For 7 crystals of the CdI2 type, the c/a ratio and lattice parameter a were calculated with PBE+D3(BJ), using the unnamed plane-wave code, and are listed in the table. The column for mean atomic mass needs no calculation, since the formula determines it.

| crystal | c/a | a (Å) | mean atomic mass (u) |
|---|---|---|---|
| PtS2 | 1.299 | 3.584 | 86.40 |
| TaS2 | 1.738 | 3.329 | 81.69 |
| HfS2 | 1.600 | 3.606 | 80.87 |
| TiSe2 | 1.687 | 3.481 | 68.60 |
| ZrS2 | 1.574 | 3.635 | 51.78 |
| TiS2 | 1.643 | 3.361 | 37.33 |
| SiO2 | 1.713 | 2.686 | 20.03 |

In most cases, a crystal whose lattice parameter a is larger has a smaller c/a ratio. One exception is TaS2. Its lattice parameter a of 3.329 Å is larger than the 2.686 Å of SiO2, but its c/a ratio, 1.738, is larger than that of SiO2, 1.713. Compare PtS2 (lattice parameter a 3.584 Å, c/a ratio 1.299) with HfS2 (lattice parameter a 3.606 Å, c/a ratio 1.600): the first property is nearly equal, the second is not.